**Table of formation energy, volume per atom and maximum atomic spin moment for crystals that contain lithium**

The following formation energy, volume per atom and maximum atomic spin moment of 13 crystals that contain lithium come from calculations I ran in VASP with PBE+U.

| crystal | structure | formation energy (eV/atom) | volume per atom (Å³) | max. spin moment of an atom (μB) |
|---|---|---|---|---|
| Li2CoNiO4 | Imma | −1.65 | 8.4 | 1.5 |
| Li2MnNiO4 | Imma | −1.93 | 8.9 | 3.1 |
| Li3VRuO5 | P-1 | −2.15 | 9.2 | 1.9 |
| Li3NiB3O7 | P-1 | −2.52 | 9.6 | 1.8 |
| Li2Ni2SeO6 | C2/m | −1.56 | 10.1 | 1.8 |
| LiMnNi4O8 | I-4m2 | −1.29 | 10.2 | 4.2 |
| LiZnCoF6 | P4_2nm | −2.58 | 11.3 | 3.3 |
| Li2MgNiF7 | Imma | −2.85 | 11.5 | 2.3 |
| LiCoPtF6 | Cc | −2.14 | 11.9 | 2.8 |
| LiCrMo2O8 | P-1 | −2.19 | 13.8 | 2.9 |
| Na12Li2Mn2O9 | P-3 | −1.61 | 14.1 | 4.5 |
| BaLiFeF6 | P-31c | −3.35 | 15.3 | 4.4 |
| Li2Gd2SiGe | Pmmn | −0.56 | 20.5 | 7.0 |

The volume per atom ranges from 8.4 Å³ for Li2CoNiO4 to 20.5 Å³ for Li2Gd2SiGe. I see a general tendency for maximum atomic spin moment and volume per atom to increase together. The tendency does not hold for Li2MnNiO4 and Li2Ni2SeO6. Although Li2MnNiO4 has the larger maximum atomic spin moment, 3.1 μB compared with 1.8 μB, its volume per atom of 8.9 Å³ is smaller than the 10.1 Å³ of Li2Ni2SeO6. The 6 crystals that contain nickel have a mean volume per atom of 9.8 Å³, against 13.7 Å³ for the others.